Calculated effective electron mass and minimum direct gap of crystals that contain silver

The table lists the effective electron mass and minimum direct gap of 6 crystals that contain silver, as calculated with PBE+D3(BJ) in CP2K 2026.2. The structures used had been relaxed beforehand with PBE.

```
crystal            electron mass (mₑ)  minimum direct gap (eV)
Na7AgO4 (R-3m)                  0.445                     1.04
Na7AgB4O10 (P1)                 0.556                     2.72
Li2Al3AgO6 (C2/m)               0.448                     2.72
Li7AgO4 (R-3m)                  0.831                     2.61
Cu7AgO4 (R-3m)                  1.104                     0.33
Ag2IBr (C2/m)                   0.177                     0.85
```

The largest effective electron mass in the table is found for Cu7AgO4 (1.104 mₑ), the smallest for Ag2IBr (0.177 mₑ). Within this set, the effective electron mass gives no clear indication of the minimum direct gap.